This entry collects the density and volume per atom of 8 crystals of space group Pnma. All values come from PET-OMat-S calculations run in UPET.

| crystal | density (g/cm³) | volume per atom (Å³) |
|---|---|---|
| CdSeO3 | 6.473 | 12.281 |
| NaCaAsO4 | 3.223 | 14.869 |
| Mg3AsN | 3.506 | 15.330 |
| Pd2Ge | 10.193 | 15.503 |
| PtGe | 13.206 | 16.832 |
| ZrSi | 5.590 | 17.719 |
| Hf3P2 | 10.997 | 18.042 |
| CaMgSi | 2.237 | 22.876 |

Across these crystals, knowing the density says little about the volume per atom. The density of a crystal follows from the mean atomic mass and the volume per atom: dividing the first, in u, by the second, in Å³, and multiplying by 1.6605 yields g/cm³. The largest volume per atom in the set belongs to CaMgSi (22.876 Å³), and the smallest belongs to CdSeO3 (12.281 Å³).